# Screening crystals of space group P2_1 that contain antimony by formation energy, lattice parameter b and volume per atom

For each of 6 crystals of space group P2_1 that contain antimony, we calculated the formation energy, lattice parameter b and volume per atom with MACE-MPA-0, using MACE 0.3.16.

```
crystal   formation energy (eV/atom)  b (Å)  volume per atom (Å³)
CrAlCoSb                        0.03  4.888                 14.82
CrAlCuSb                        0.15  5.207                 16.35
InCo2Sb                         0.13  5.012                 15.81
InNi2Sb                        -0.04  5.241                 16.80
CsSbH2O4                       -1.45  6.965                 18.71
MnCrAlSb                        0.07  5.111                 15.71
```

Of all the crystals in the table, CsSbH2O4 has the largest volume per atom (18.71 Å³) and CrAlCoSb has the smallest volume per atom (14.82 Å³). On the whole, the larger the volume per atom, the larger the lattice parameter b. The rule does not hold for every pair. Although InCo2Sb has the larger volume per atom (15.81 Å³, compared with 15.71 Å³ for MnCrAlSb), its lattice parameter b of 5.012 Å is smaller than the 5.111 Å of MnCrAlSb.